The table covers 20 crystals of space group R-3m. Their minimum optical phonon frequency, volume per atom and elastic constant C44 were not measured but calculated, using SevenNet-0 as implemented in SevenNet.

\begin{tabular}{lrrr}
\hline
crystal & min. optical phonon at Γ (cm⁻¹) & volume per atom (Å³) & C44 (GPa) \\
\hline
CaPbS2 & 60 & 25.37 & 35 \\
ZnPbSe2 & -61 & 24.30 & 18 \\
Na2Hf3Cl8 & -99 & 23.21 & 12 \\
Zn6As3P & -57 & 20.51 & 15 \\
Rb2Al2SO3 & -114 & 20.44 & 19 \\
Sc4Al2CuIr & 25 & 18.38 & 20 \\
CaLi4CdGe2 & -42 & 17.88 & 1 \\
Zr2SN & 106 & 15.35 & 54 \\
ScHgF4 & 51 & 14.73 & 13 \\
AgHF2 & 105 & 14.48 & 4 \\
KAsO2 & -301 & 14.42 & 33 \\
V3Mo2 & 127 & 14.38 & 36 \\
LiBiO2 & -170 & 13.69 & 15 \\
Mg2GaIn3O8 & 76 & 12.71 & 48 \\
Hf6TiC7 & 59 & 12.25 & 175 \\
ScTaC2 & 154 & 12.06 & 151 \\
HfAlC2 & 196 & 11.11 & 90 \\
Fe2Co3Ni3 & 97 & 10.88 & 39 \\
CrMoN2 & 99 & 9.35 & 96 \\
WB3 & 122 & 9.34 & 112 \\
\hline
\end{tabular}

- Of all entries, Hf6TiC7 had the highest elastic constant C44, at 175 GPa, and CaLi4CdGe2 the lowest, at 1 GPa.
- A larger volume per atom tended to go with a lower elastic constant C44 in this table.
- An example that did not follow was CaPbS2 against AgHF2. The volume per atom was 25.37 Å³ for CaPbS2 and 14.48 Å³ for AgHF2, yet the elastic constant C44 of CaPbS2 (35 GPa) was higher than that of AgHF2 (4 GPa).

In the phonon table, imaginary frequencies were written with a negative sign, and any such entry showed that the structure was unstable in this form.